# A table of minimum direct gaps for crystals that contain scandium

We calculated the minimum direct gaps of 12 crystals that contain scandium with vdW-DF-C09, using SIESTA, and collected the results in the table. All structures had first been relaxed with a separate method, PBEsol. The mean atomic mass is not a calculated result. It follows directly from the formula.

| crystal | structure | minimum direct gap (eV) | mean atomic mass (u) |
|---|---|---|---|
| La2ScInO6 | P2_1/c | 4.31 | 53.36 |
| Sc2O3 | R-3c | 4.29 | 27.58 |
| ScTaO4 | P2/c | 4.07 | 48.32 |
| La2ScGaO6 | Fm-3m | 3.13 | 48.85 |
| ScInTl2F6 | Fm-3m | 2.29 | 68.25 |
| ScAlInN3 | Cm | 2.16 | 38.13 |
| ScInN2 | R3m | 1.44 | 46.95 |
| Y2ScInN4 | R3m | 1.44 | 49.20 |
| ScAuSn | half-Heusler | 1.39 | 120.21 |
| Sc3In2N5 | R-3m | 1.20 | 43.45 |
| Sc4AlN5 | I4/m | 1.09 | 27.68 |
| ScInAg2F6 | Fm-3m | 0.41 | 48.95 |

- Start with the extremes: the minimum direct gap is largest for La2ScInO6, at 4.31 eV, and smallest for ScInAg2F6, at 0.41 eV.
- Compare the minimum direct gap and mean atomic mass columns: no clear pattern links them.
- Mean minimum direct gap: 3.95 eV for the 4 crystals that contain oxygen, 1.43 eV for all others.